Table 1 lists the change in volume per atom and substitution energy of 14 point defects in crystals that contain zinc, calculated at the LDA level with CP2K.

\begin{tabular}{lrrrr}
\hline
crystal & crystal structure & defect & change in volume (\%) & substitution energy (eV) \\
\hline
ZnCu2SiTe4 & I-42m & S-doped, cell of 32 atoms & -2.405 & -0.8 \\
HgZnTe2 & P3m1 & As-doped, cell of 36 atoms & -1.761 & 0.9 \\
ZnGa2O4 & spinel & Co-doped, cell of 28 atoms & -1.425 & 2.1 \\
CdZnS2 & P-4m2 & Ag-doped, cell of 32 atoms & -0.894 & 1.7 \\
ZnIn2Se4 & I-4 & Cd-doped, cell of 35 atoms & -0.642 & 1.0 \\
ZnHgTeS & Pmm2 & Sb-doped, cell of 32 atoms & -0.383 & 1.0 \\
ZnGeP2 & P-4m2 & Si-doped, cell of 32 atoms & 0.377 & 1.3 \\
ZnInAsSe & R3m & Ga-doped, cell of 28 atoms & 1.339 & 0.9 \\
ZnCdSeS & R3m & Cl-doped, cell of 28 atoms & 1.623 & 0.7 \\
ZnCu2GeS4 & I-42m & In-doped, cell of 40 atoms & 2.284 & 1.4 \\
ZnSnP2 & I-42d & Br-doped, cell of 32 atoms & 2.298 & 0.8 \\
ZnTe & wurtzite & Bi-doped, cell of 36 atoms & 3.200 & 2.6 \\
MgZn3O4 & P3m1 & La-doped, cell of 32 atoms & 4.970 & 0.4 \\
MgZnO2 & Cm & La-doped, cell of 24 atoms & 6.679 & 0.4 \\
\hline
\end{tabular}

The change in volume per atom ranges from −2.405 % for S-doped ZnCu2SiTe4 to 6.679 % for La-doped MgZnO2. In the present data, change in volume per atom and substitution energy vary largely independently of each other. Separating the 3 crystals that contain oxygen from the rest gives mean changes in volume per atom of 3.408 % and 0.458 %, respectively.